**Table of density, elastic constant C13 and elastic constant C11: crystals that contain zinc**

The table below lists the density, elastic constant C13 and elastic constant C11 of 7 crystals that contain zinc, as calculated with MACE-MPA-0 in MACE.

| crystal | structure | density (g/cm³) | C13 (GPa) | C11 (GPa) |
|---|---|---|---|---|
| ZnAgPt2 | P4/mmm | 14.938 | 129.31 | 204.65 |
| Sc2Zn4FeGe2 | I4/mmm | 5.856 | 71.16 | 136.28 |
| ScZnInC2 | P-4m2 | 5.382 | 61.69 | 135.31 |
| ZnIrAs2 | R3m | 7.594 | 55.28 | 58.32 |
| Mg6ZnS7 | R-3m | 2.939 | 37.11 | 133.85 |
| Zn3SiS | P3m1 | 4.309 | 29.86 | 104.68 |
| Zn4Te2SeS | P3m1 | 5.042 | 27.89 | 74.51 |

The density ranges from 2.939 g/cm³ for Mg6ZnS7 to 14.938 g/cm³ for ZnAgPt2. There is a tendency for density and elastic constant C13 to go together: a higher density generally comes with a higher elastic constant C13. The tendency has exceptions. One is Zn4Te2SeS, which has a higher density than Mg6ZnS7 (5.042 g/cm³ against 2.939 g/cm³) but an elastic constant C13 of 27.89 GPa, lower than the 37.11 GPa of Mg6ZnS7. The 3 crystals that contain sulfur have a mean density of 4.097 g/cm³, the others one of 8.443 g/cm³. The calculations leave open whether each of these crystals can be made, and some of them have so far existed only on paper.